Screening of crystals with the wurtzite structure by density and lattice parameter c

The table below lists the density and lattice parameter c of 7 crystals with the wurtzite structure, all calculated with PBE in SIESTA 5.4.2.

```
crystal  density (g/cm³)   c (Å)
GaN                 5.86  5.2616
SnC                 6.45  5.9338
GaAs                4.95  6.7224
GaP                 3.93  6.4387
SiC                 3.12  5.1000
InAs                5.22  7.2171
GaSb                5.23  7.2477
```

In this table, the lattice parameter c and the density show no clear relation to each other. SnC stands out with the highest density in the table (6.45 g/cm³), and SiC has the lowest density (3.12 g/cm³). In the series GaN 5.86 g/cm³, GaP 3.93 g/cm³, GaAs 4.95 g/cm³, GaSb 5.23 g/cm³, only one element changes, moving down its group, but the density does not rise or fall steadily.